Listed are 14 sulfur-doped crystals and their substitution energy and density of states near the Fermi level. The calculations used r2SCAN+D3(BJ) and were carried out in VASP.

```
crystal     crystal structure                     defect  substitution energy (eV)  DOS within 0.4 eV of the Fermi level (states/eV per atom)
Hf3WSe8                  Pmm2  S-doped, cell of 24 atoms                    -0.501                                                       0.32
CdSn5O6                  Pmm2  S-doped, cell of 24 atoms                     2.374                                                       0.09
NbMo3Se8                P-6m2  S-doped, cell of 36 atoms                    -0.384                                                       0.22
TaSe2                   P-6m2  S-doped, cell of 36 atoms                    -0.490                                                       0.64
HfTaTeSe3                  Pm  S-doped, cell of 24 atoms                    -0.495                                                       0.40
ZrHfTeSe3                P3m1  S-doped, cell of 24 atoms                    -1.349                                                       0.11
In3Se4                   R-3m  S-doped, cell of 28 atoms                    -0.162                                                       0.17
NbW2MoSe8                Pmm2  S-doped, cell of 24 atoms                    -0.474                                                       0.26
AuSe                     C2/m  S-doped, cell of 24 atoms                    -0.073                                                       0.12
TiSe2               CdI2 type  S-doped, cell of 27 atoms                    -0.399                                                       0.27
ZrHfTe2Se2               P2/m  S-doped, cell of 24 atoms                    -1.276                                                       0.12
Bi3Se4                   R-3m  S-doped, cell of 28 atoms                    -0.044                                                       0.35
NbWMo2Se8               P-6m2  S-doped, cell of 36 atoms                    -0.483                                                       0.22
Sb8Se3                   R-3m  S-doped, cell of 33 atoms                     0.041                                                       0.15
```

S-doped TaSe2 has the highest density of states near the Fermi level in the table, 0.64 states/eV per atom. The lowest density of states near the Fermi level belongs to S-doped CdSn5O6, at 0.09 states/eV per atom. Knowing the density of states near the Fermi level of a crystal here says little about its substitution energy. Each defect is neutral, and its energy assumes that atoms are exchanged with the pure elements.